**Table of calculated density, maximum atomic spin moment and volume per atom for crystals of four elements**

Listed below are the density, maximum atomic spin moment and volume per atom of 8 crystals of four elements, as calculated with PBEsol using VASP. Unlike the other columns, the mean atomic mass is not obtained from the calculations but from the formula of each crystal.

```
crystal,structure,mean atomic mass (u),density (g/cm³),max. spin moment of an atom (μB),volume per atom (Å³)
MnCoNi2B2,Fmm2,42.15,8.2,1.77,8.555
Ti4WCN4,P3m1,44.33,7.5,0.30,9.819
Nb2CrCN2,Imm2,46.31,7.7,1.90,10.024
Fe2CoNi4Pd,Pmmm,63.98,9.5,2.84,11.181
CeFePO,P4/nmm,60.73,7.1,0.34,14.279
TaIr2MoSi2,Pmn2_1,119.58,13.9,0.43,14.302
ZrVNiSi2,I-4m2,51.41,5.9,0.29,14.471
CrOsSb3As,Pm,113.74,9.4,1.99,20.171
```

The volume per atom is largest for CrOsSb3As (20.171 Å³) and smallest for MnCoNi2B2 (8.555 Å³). Where the mean atomic mass is higher, the volume per atom is mostly larger too. One deviation from the trend is found when Fe2CoNi4Pd is compared with ZrVNiSi2: with a higher mean atomic mass (63.98 u against 51.41 u), Fe2CoNi4Pd nevertheless has a volume per atom that is smaller (11.181 Å³ against 14.471 Å³).